Results for crystals of space group P-3m1: minimum optical phonon frequency and Debye temperature

The table below lists the minimum optical phonon frequency and Debye temperature of 15 crystals of space group P-3m1, as they were calculated with MACE-MPA-0 in MACE 0.3.16.

| crystal | min. optical phonon at Γ (cm⁻¹) | elastic Debye temperature (K) |
|---|---|---|
| Ti5NbN6 | 104 | 794.1 |
| Sn6SeS5 | −31 | 226.1 |
| NiRu2 | 102 | 488.3 |
| AlGa3Au4O8 | 25 | 339.6 |
| Pb6SeS5 | 16 | 198.8 |
| Ba3Zr2PbO9 | −50 | 434.6 |
| GaIn2SbAs2 | 51 | 205.1 |
| NiCu3Ru2 | 63 | 381.6 |
| TiTaN2 | 139 | 577.0 |
| ZrHfTaN3 | 43 | 435.6 |
| Ti3C2N | 181 | 963.7 |
| In3Te2S | 51 | 175.3 |
| ZrHf2C2N | 91 | 588.2 |
| Hf3CN2 | 64 | 506.2 |
| YSc2N3 | 151 | 773.8 |

Crystals with a higher Debye temperature tended to have a higher minimum optical phonon frequency as well. An exception was found in Ba3Zr2PbO9 and In3Te2S. Although the Debye temperature was higher for Ba3Zr2PbO9 (434.6 K) than for In3Te2S (175.3 K), the minimum optical phonon frequency of Ba3Zr2PbO9 was lower: −50 cm⁻¹ against 51 cm⁻¹. For the 3 crystals that contain titanium, the mean minimum optical phonon frequency was 141 cm⁻¹. For the rest of the table it was 48 cm⁻¹.

Some frequencies in the table carried a minus sign. These denoted imaginary modes, which indicated that the structure could not remain stable in this form. It should be kept in mind that some of these crystals existed only on paper, and calculations of this kind did not establish whether each could be made.